## Densities of states near the Fermi level of crystals of space group Pm-3m

Calculated with PBEsol in Elk: densities of states near the Fermi level of 6 crystals of space group Pm-3m. Structures come from an earlier relaxation with PBE. Mean atomic mass is a property of the formula, not a result of these runs.

\begin{tabular}{lrr}
\hline
crystal & mean atomic mass (u) & DOS within 0.2 eV of the Fermi level (states/eV per atom) \\
\hline
YB6 & 21.97 & 0.12 \\
LaB6 & 29.11 & 0.14 \\
Zn4Se3S & 66.31 & 0.27 \\
MgNi3Si & 45.69 & 0.61 \\
TcN & 55.50 & 0.66 \\
La3AlC & 91.14 & 0.80 \\
\hline
\end{tabular}

Crystals with a higher density of states near the Fermi level mostly have a higher mean atomic mass as well. Against the trend, MgNi3Si has a higher density of states near the Fermi level than Zn4Se3S, 0.61 states/eV per atom against 0.27 states/eV per atom, and a mean atomic mass that is lower, 45.69 u against 66.31 u. La3AlC has the highest density of states near the Fermi level in the table, 0.80 states/eV per atom. YB6 has the lowest, 0.12 states/eV per atom.